For 6 point defects in crystals that contain rubidium, we calculated the substitution energy, maximum atomic spin moment and distance to the site's neighbours with PBEsol in Quantum ESPRESSO, and the results are collected below.

| crystal | crystal structure | defect | substitution energy (eV) | max. spin moment of an atom (μB) | mean distance to neighbours (Å) |
|---|---|---|---|---|---|
| Rb2Te | antifluorite | P-doped, cell of 24 atoms | 3.15 | 0.7 | 3.542 |
| RbBr | rock salt | O-doped, cell of 32 atoms | 3.21 | 1.0 | 3.163 |
| CsRbNiF6 | F-43m | Ba-doped, cell of 36 atoms | -3.83 | 0.2 | 2.880 |
| Rb2MgF4 | I4/mmm | Na-doped, cell of 35 atoms | 5.77 | 0.1 | 2.241 |
| RbLaTiO4 | I4mm | N-doped, cell of 35 atoms | 5.75 | 0.5 | 1.836 |
| RbMgBO3 | P6_3/mmc | Ge-doped, cell of 36 atoms | 3.98 | 0.1 | 1.778 |

On the whole, crystals with a larger maximum atomic spin moment also have a larger distance to the site's neighbours, though the trend is not strict. Comparing O-doped RbBr and P-doped Rb2Te shows an exception. The maximum atomic spin moment is larger for O-doped RbBr (1.0 μB) than for P-doped Rb2Te (0.7 μB). The distance to the site's neighbours, however, is smaller for O-doped RbBr (3.163 Å) than for P-doped Rb2Te (3.542 Å). The distance to the site's neighbours ranges from 1.778 Å for Ge-doped RbMgBO3 up to 3.542 Å for P-doped Rb2Te.

These are neutral defects. Their energies assume that atoms are exchanged with the pure elements.